**Computed values for films with (100) faces: density of states near the Fermi level and surface energy**

The following table gathers 9 films with (100) faces. For each of them, the density of states near the Fermi level and surface energy were obtained by calculation with PBE in VASP.

| crystal | crystal structure | film | DOS within 0.2 eV of the Fermi level (states/eV per atom) | surface energy (J/m²) |
|---|---|---|---|---|
| Ni3Sn(100) | Pmmn | 4.3 Å | 1.552 | 1.32 |
| NbV(100) | Cmmm | 6.4 Å | 1.526 | 2.43 |
| IrRu2(100) | Immm | 9.5 Å | 1.351 | 2.96 |
| TiSi2(100) | Cmcm | 3.5 Å | 1.170 | 2.06 |
| NbNi3(100) | Pmmn | 4.3 Å | 0.859 | 2.12 |
| AlNi2As(100) | Pmn2_1 | 3.5 Å | 0.588 | 1.33 |
| TiTaSi2Ge2(100) | C2 | 8.6 Å | 0.565 | 1.59 |
| Zr4TiC5(100) | C2/m | 9.5 Å | 0.491 | 3.54 |
| Cu2AuSn(100) | Ama2 | 8.9 Å | 0.306 | 0.73 |

The density of states near the Fermi level and the surface energy do not appear to be related in any clear way for these crystals. The highest density of states near the Fermi level in the table belongs to Ni3Sn(100) (1.552 states/eV per atom), the lowest to Cu2AuSn(100) (0.306 states/eV per atom).